### Values of density, mean nearest-neighbour distance and minimum direct gap for crystals of three elements

Calculations with r2SCAN in VASP 6.6.1 yield the density, mean nearest-neighbour distance and minimum direct gap of the 12 crystals of three elements in the table.

```
crystal	density (g/cm³)	mean nearest-neighbour distance (Å)	minimum direct gap (eV)
K3LiO2 (Pn-3m)	2.3	2.655	2.06
InAgI2 (I4/mcm)	5.8	3.067	1.05
Si5GeN8 (I-4)	3.9	1.745	4.44
Si3GeO8 (P312)	2.4	1.623	5.39
LiMnF3 (R-3)	3.6	1.993	3.82
Al2InN3 (I-4m2)	4.9	1.945	2.22
GaBiO3 (cubic perovskite)	9.4	2.090	2.36
ZrSnS4 (P-4m2)	3.9	2.561	1.29
CaGeO3 (cubic perovskite)	5.1	2.024	2.66
LaInO3 (Pnma)	7.1	2.211	3.48
VAgO3 (R-3)	5.8	1.870	1.68
ZnIn2Se4 (spinel)	5.8	2.571	0.85
```

The minimum direct gap and the mean nearest-neighbour distance tend to move in opposite directions across the table. An exception is LaInO3: its minimum direct gap is larger than that of VAgO3 (3.48 eV against 1.68 eV), yet its mean nearest-neighbour distance is larger (2.211 Å against 1.870 Å). No crystal in the table exceeds the mean nearest-neighbour distance of InAgI2 (3.067 Å), and none falls below that of Si3GeO8 (1.623 Å).